This entry collects Debye temperature and Poisson's ratio for 12 crystals that contain copper. The values come from PET-OMat-S calculations carried out in UPET.

\begin{tabular}{lrr}
\hline
crystal & elastic Debye temperature (K) & Poisson's ratio \\
\hline
Al4NiCu2Rh (Pmm2) & 402 & 0.3406 \\
Al2Cu2Te3S (C2) & 254 & 0.3092 \\
CoNiCuIr (Pmm2) & 398 & 0.2801 \\
CuAg3P4Se4 (Pm) & 212 & 0.3571 \\
CaTiCuH6 (F-43m) & 455 & 0.3176 \\
In4NiCu (P4/mmm) & 231 & 0.3006 \\
Cu3Ag3Sn2 (Pm) & 192 & 0.3944 \\
InCu4Bi (F-43m) & 187 & 0.4000 \\
Cu2Ag (cubic Laves) & 285 & 0.3449 \\
In6NiCu2Ag3Au3 (R3) & 155 & 0.4063 \\
InCuTeS (Cc) & 224 & 0.3199 \\
Al2CuAgS4 (I-4) & 329 & 0.3398 \\
\hline
\end{tabular}

Crystals with a higher Debye temperature generally have a lower Poisson's ratio, though not without exception. Al4NiCu2Rh does not follow this pattern: its Debye temperature is higher than that of In4NiCu (402 K against 231 K), yet its Poisson's ratio is higher (0.3406 against 0.3006). The Poisson's ratio is highest for In6NiCu2Ag3Au3, at 0.4063, and lowest for CoNiCuIr, at 0.2801. Averaged over the 5 crystals that contain silver, the Poisson's ratio is 0.3685, compared with 0.3240 for the others.